## Formation energy and lattice parameter a for a set of crystals of space group I2_12_12_1

For 8 crystals of space group I2_12_12_1, the table gives the formation energy and lattice parameter a. The calculations used HSE06 as implemented in the unnamed code.

\begin{tabular}{lrr}
\hline
crystal & formation energy (eV/atom) & a (Å) \\
\hline
ZnCd2Se3 & -0.6568 & 4.1066 \\
Zn2HgS3 & -0.5460 & 3.9380 \\
Al3AgAsPTe2 & -0.5436 & 5.7879 \\
Zn2HgSe3 & -0.5177 & 4.1348 \\
Zn2HgTe3 & -0.3520 & 4.4517 \\
CdGeAsP & -0.1576 & 5.8280 \\
ZnSiSbAs & -0.1282 & 5.8256 \\
SiGe2SnC4 & 0.3398 & 4.6230 \\
\hline
\end{tabular}

There is a tendency for the lattice parameter a to increase with the formation energy. Zn2HgTe3 and Al3AgAsPTe2 go against this tendency. The formation energy of Zn2HgTe3 is higher (-0.3520 eV/atom against -0.5436 eV/atom), yet its lattice parameter a is smaller (4.4517 Å against 5.7879 Å). Zn2HgS3 and Al3AgAsPTe2 are close in formation energy (-0.5460 eV/atom, -0.5436 eV/atom) but not in lattice parameter a (3.9380 Å, 5.7879 Å). At 0.3398 eV/atom, the formation energy of SiGe2SnC4 is the highest in the set. The formation energy of ZnCd2Se3 is the lowest, at -0.6568 eV/atom.